## Crystals of space group P6_3/mmc: calculated basal-plane Drude plasma energy and density

This table gives the basal-plane Drude plasma energy and density of 12 crystals of space group P6_3/mmc. Every value was computed with PBEsol using the unnamed plane-wave code.

| crystal | basal-plane Drude plasma energy (eV) | density (g/cm³) |
|---|---|---|
| Cu | 8.716 | 9.320 |
| CdCuSi | 7.840 | 6.879 |
| Pd | 6.348 | 12.118 |
| SrPdAs | 5.585 | 6.451 |
| LiAlGa | 5.418 | 3.450 |
| Hf2S | 3.105 | 11.420 |
| LaCuSi | 2.864 | 6.160 |
| BaZnSi | 2.607 | 4.942 |
| Zr2S | 2.532 | 6.017 |
| SrZnSi | 2.503 | 4.338 |
| Sc2In | 2.301 | 5.087 |
| Ti2S | 2.064 | 4.557 |

Cu has the highest basal-plane Drude plasma energy in the table, at 8.716 eV, and Ti2S the lowest, at 2.064 eV. In general, a higher basal-plane Drude plasma energy goes with a higher density in this table. For LiAlGa (basal-plane Drude plasma energy 5.418 eV, density 3.450 g/cm³) and Zr2S (basal-plane Drude plasma energy 2.532 eV, density 6.017 g/cm³), the tendency fails: the higher basal-plane Drude plasma energy belongs to LiAlGa, yet its density is lower. Of the entries, 3 contain copper. Their mean basal-plane Drude plasma energy is 6.473 eV, against 3.607 eV for the remainder.